### Calculated Young's modulus, formation energy and bulk modulus of crystals of space group Pm

Using PET-OMat-S calculations run in UPET, the Young's modulus, formation energy and bulk modulus were determined for 11 crystals of space group Pm. The results are shown below. The mean atomic mass given in the table is not a calculated result but follows directly from the chemical formula.

| crystal | mean atomic mass (u) | Young's modulus (GPa) | formation energy (eV/atom) | bulk modulus (GPa) |
|---|---|---|---|---|
| Sn2Pb6Se5S3 | 123.2 | 40.3 | -0.5233 | 38.11 |
| ZrSi7Ge3C5 | 35.4 | 199.3 | 0.1145 | 124.96 |
| Al2Ga7InAs10 | 70.3 | 90.4 | -0.3424 | 59.32 |
| CsK3Ag2Bi2 | 110.5 | 14.7 | -0.3213 | 13.70 |
| ZrNiPt2Si4 | 81.6 | 90.1 | -0.4967 | 142.15 |
| GaIn3SbN3 | 72.2 | 84.3 | 0.0987 | 72.75 |
| GaIn3Sb3N | 99.2 | 46.5 | 0.0543 | 44.08 |
| Al2Ga3In5As10 | 79.3 | 76.7 | -0.2926 | 54.55 |
| TaNb3N4 | 64.5 | 141.9 | -0.7705 | 209.72 |
| ZnCd2HgS4 | 77.4 | 54.2 | -0.5396 | 54.76 |
| Zn2Cd2Hg2Se3S3 | 90.8 | 49.0 | -0.4855 | 50.04 |

The Young's modulus and the bulk modulus broadly rise together. Where the Young's modulus is higher, the bulk modulus is usually higher too. A counterexample is provided by ZrSi7Ge3C5, whose Young's modulus of 199.3 GPa is higher than the 90.1 GPa of ZrNiPt2Si4, while its bulk modulus of 124.96 GPa is lower than that of ZrNiPt2Si4, which is 142.15 GPa. The Young's modulus is nearly identical for Al2Ga7InAs10 and ZrNiPt2Si4, at 90.4 GPa and 90.1 GPa, but their bulk modulus differs markedly, being 59.32 GPa and 142.15 GPa respectively.